Here are density of states near the Fermi level, distance to the site's neighbours and substitution energy for 16 selenium-doped crystals. All values come from PBEsol calculations run in VASP.

```
crystal   crystal structure                                                                defect  DOS within 0.4 eV of the Fermi level (states/eV per atom)  mean distance to neighbours (Å)  substitution energy (eV)
Ga4As3N               P-43m                                            Se-doped, cell of 32 atoms                                                        0.1                             2.53                    -0.614
Ga3AsPN                P3m1                                            Se-doped, cell of 24 atoms                                                        0.1                             2.48                    -0.440
KB6                   Pm-3m                                            Se-doped, cell of 28 atoms                                                        0.1                             2.06                    -0.140
Ga3Sb2As               P3m1                                            Se-doped, cell of 24 atoms                                                        0.1                             2.59                    -0.181
In2SbAs                 R3m                                            Se-doped, cell of 28 atoms                                                        0.1                             2.75                    -0.510
SnPbPCl                 R3m                                            Se-doped, cell of 28 atoms                                                        0.1                             2.99                    -0.481
Y2AsBr3              P4/mmm                                            Se-doped, cell of 24 atoms                                                        0.2                             2.90                    -1.788
TaW3C4                 Pmm2                                            Se-doped, cell of 32 atoms                                                        0.3                             2.37                     2.011
SrHfSb2                R-3m                                            Se-doped, cell of 28 atoms                                                        0.3                             3.02                    -1.369
TiN                  I4/mmm  Se-doped, −0.75% biaxial strain in the (001) plane, cell of 32 atoms                                                        0.4                             2.33                     5.988
TaS2                      –                                     Se-doped, sheet, cell of 36 atoms                                                        0.4                             2.59                     0.434
Ta2N              CdI2 type                                            Se-doped, cell of 27 atoms                                                        0.4                             2.41                     5.679
TaNbN                  P3m1                                            Se-doped, cell of 27 atoms                                                        0.5                             2.45                     4.898
Zr3O                   R-3c                                            Se-doped, cell of 32 atoms                                                        0.7                             2.52                     4.760
NiS2                   Pa-3                                            Se-doped, cell of 24 atoms                                                        0.7                             2.35                     0.257
Sc6NiTe2              P-62m                                            Se-doped, cell of 27 atoms                                                        1.1                             2.92                    -0.478
```

The distance to the site's neighbours runs from 2.06 Å for Se-doped KB6 up to 3.02 Å for Se-doped SrHfSb2. In most cases the crystal with the larger distance to the site's neighbours has the lower substitution energy. Se-doped TaNbN and Se-doped KB6 don't fit this. The distance to the site's neighbours of Se-doped TaNbN is larger (2.45 Å vs. 2.06 Å), but its substitution energy of 4.898 eV is higher than the -0.140 eV of Se-doped KB6.

We treat the defects as neutral and give their energies for exchange of atoms with the pure elements.